Table of Young's modulus, transverse speed of sound, Poisson's ratio and elastic constant C12 for a set of crystals of space group R-3m

Here are 14 crystals of space group R-3m with their Young's modulus, transverse speed of sound, Poisson's ratio and elastic constant C12. Every value was computed with PET-MAD-S 1.6, and the runs were done in UPET 0.3.1.

```
crystal     Young's modulus (GPa)  transverse speed of sound (km/s)  Poisson's ratio  C12 (GPa)
AgHF2                        9.48                              0.86             0.47      39.37
Ac4LiHgGe2                  21.55                              0.94             0.42      38.97
LiAg4Sb2                    23.46                              1.02             0.41      55.74
MgSn2Bi2                    52.02                              1.64             0.28      24.14
KClF2                       23.01                              1.77             0.36      23.14
KScTe2                      54.04                              2.36             0.12       9.28
TiTaSi2                    144.70                              2.76             0.33      79.32
Ta4MoC5                    357.47                              3.24             0.27     150.41
Sr3P2O8                    123.19                              3.25             0.29      69.22
Hf5CN4                     352.92                              3.25             0.24     117.47
Ta2Nb2MoC5                 331.53                              3.49             0.29     155.34
MgGeN2                     373.02                              5.29             0.20     143.34
GaAlN2                     423.73                              5.43             0.22     137.27
Y2Sc5N7                    344.94                              5.50             0.17      79.55
```

There is a general tendency for a higher Young's modulus to come with a higher transverse speed of sound, with some exceptions. Not every crystal fits, though. Ta2Nb2MoC5 has a transverse speed of sound of 3.49 km/s against 3.24 km/s for Ta4MoC5, but its Young's modulus, at 331.53 GPa, is lower than the 357.47 GPa of Ta4MoC5. The same happens with Y2Sc5N7 and MgGeN2. Although Y2Sc5N7 has the higher transverse speed of sound of the two (5.50 km/s versus 5.29 km/s), its Young's modulus is lower, with 344.94 GPa for Y2Sc5N7 against 373.02 GPa for MgGeN2. A nearly equal transverse speed of sound, 3.24 km/s for Ta4MoC5 and 3.25 km/s for Sr3P2O8, does not mean a similar Young's modulus: here it is 357.47 GPa against 123.19 GPa.